The table lists the elastic constant C44 and elastic constant C11 of 12 crystals that contain titanium, all calculated with PET-OMat-S in UPET.

\begin{tabular}{lrr}
\hline
crystal & C44 (GPa) & C11 (GPa) \\
\hline
TiCdBi2 (R-3m) & 14 & 50.51 \\
Ti2Al3 (R-3m) & 6 & 82.34 \\
Ba2TiTaO6 (P4/mmm) & 94 & 309.85 \\
TiRu2BiO6 (R3) & 49 & 211.77 \\
MgTiIn2N4 (P-6m2) & 76 & 219.14 \\
TiNbCN (I4\_1md) & 143 & 575.52 \\
TiAl2Ag (I-4m2) & 40 & 140.44 \\
TiB2 (P6/mmm) & 247 & 631.65 \\
TiVSi (R3m) & 10 & 128.84 \\
ZrHf2Ti2N5 (R3m) & 167 & 433.03 \\
TiMoCN (R3m) & 136 & 469.06 \\
TiSi4C5 (P3m1) & 56 & 408.16 \\
\hline
\end{tabular}

TiB2 has the highest elastic constant C11 in the table, 631.65 GPa, while TiCdBi2 has the lowest, 50.51 GPa. Crystals with a higher elastic constant C44 tend to have a higher elastic constant C11 as well, though not in every case. Compare TiCdBi2 and Ti2Al3. The elastic constant C44 of TiCdBi2 is higher (14 GPa against 6 GPa), but its elastic constant C11 is lower (50.51 GPa against 82.34 GPa). Averaged over the 3 crystals that contain carbon, the elastic constant C11 is 484.25 GPa, against 245.29 GPa for the rest.